Computed minimum direct gap, lattice parameter a, Poisson's ratio and maximum zone-centre phonon frequency without LO shift for crystals of space group R3 that contain oxygen

The values below are calculated with PBEsol in the unnamed code and cover the minimum direct gap, lattice parameter a, Poisson's ratio and maximum zone-centre phonon frequency without LO shift of 14 crystals of space group R3 that contain oxygen.

| crystal | minimum direct gap (eV) | a (Å) | Poisson's ratio | max. phonon at Γ, no LO shift (cm⁻¹) |
|---|---|---|---|---|
| Ti2AlCuO6 | 1.1 | 5.00 | 0.328 | 708 |
| ScAlBi2O6 | 1.8 | 5.58 | 0.339 | 589 |
| AlIn3O6 | 1.9 | 5.33 | 0.311 | 627 |
| GeSb2O6 | 1.9 | 5.38 | 0.291 | 702 |
| AlGa2InO6 | 2.7 | 5.07 | 0.309 | 670 |
| Al2GaInO6 | 3.4 | 5.11 | 0.293 | 678 |
| Sc2AlInO6 | 3.8 | 5.23 | 0.312 | 644 |
| LaAl2GaO6 | 4.0 | 5.18 | 0.293 | 723 |
| La4Y2O9 | 4.0 | 6.62 | 0.360 | 542 |
| ScAlGa2O6 | 4.1 | 5.02 | 0.303 | 676 |
| La2MgHfO6 | 4.5 | 5.71 | 0.280 | 703 |
| MgHf2ZnO6 | 4.5 | 5.31 | 0.331 | 657 |
| ScAl2GaO6 | 4.8 | 4.98 | 0.289 | 685 |
| YAl3O6 | 5.0 | 5.02 | 0.271 | 741 |

A higher Poisson's ratio largely goes together with a lower maximum zone-centre phonon frequency without LO shift, though not for every pair of crystals. Ti2AlCuO6 departs from this trend: its Poisson's ratio is higher than that of Al2GaInO6 (0.328 against 0.293), yet its maximum zone-centre phonon frequency without LO shift is higher (708 cm⁻¹ against 678 cm⁻¹). La4Y2O9 has the highest Poisson's ratio in the table (0.360), and YAl3O6 has the lowest Poisson's ratio (0.271).